# Crystals of three elements: formation energy, mean nearest-neighbour distance and density

Here we look at 11 crystals of three elements. The table shows their formation energy, mean nearest-neighbour distance and density. We calculated these values with MACE-MPA-0, using MACE 0.3.16. The column with the mean atomic mass needs no calculation. You can get it from the formula alone.

| crystal | mean atomic mass (u) | formation energy (eV/atom) | mean nearest-neighbour distance (Å) | density (g/cm³) |
|---|---|---|---|---|
| TaNbO5 (Pmc2_1) | 51 | −2.81 | 1.88 | 4.8 |
| ScBiO3 (R3c) | 60 | −2.53 | 2.12 | 7.0 |
| Si2GeO6 (C2/c) | 25 | −2.50 | 1.66 | 3.7 |
| SrSnO3 (R-3c) | 51 | −2.38 | 2.17 | 6.1 |
| MgZrN2 (R-3m) | 36 | −1.37 | 2.25 | 5.1 |
| LiGaSe2 (Ibam) | 59 | −0.86 | 2.52 | 3.8 |
| Al2CoRu (I4_1/amd) | 53 | −0.63 | 2.51 | 7.0 |
| InCuO (Aem2) | 65 | −0.56 | 2.01 | 6.2 |
| GeSnSe2 (R-3m) | 87 | −0.32 | 2.89 | 5.8 |
| Ta2CoMo (Heusler) | 129 | −0.16 | 2.72 | 13.8 |
| BiSbS3 (Immm) | 85 | −0.02 | 2.65 | 5.8 |

The mean nearest-neighbour distance and the formation energy tend to move together. Where the mean nearest-neighbour distance is larger, the formation energy is usually higher too. A few crystals may not follow this. The trend has exceptions, and MgZrN2 and InCuO are one example. MgZrN2 has a larger mean nearest-neighbour distance than InCuO (2.25 Å versus 2.01 Å). Still, the formation energy of MgZrN2 is lower (−1.37 eV/atom versus −0.56 eV/atom).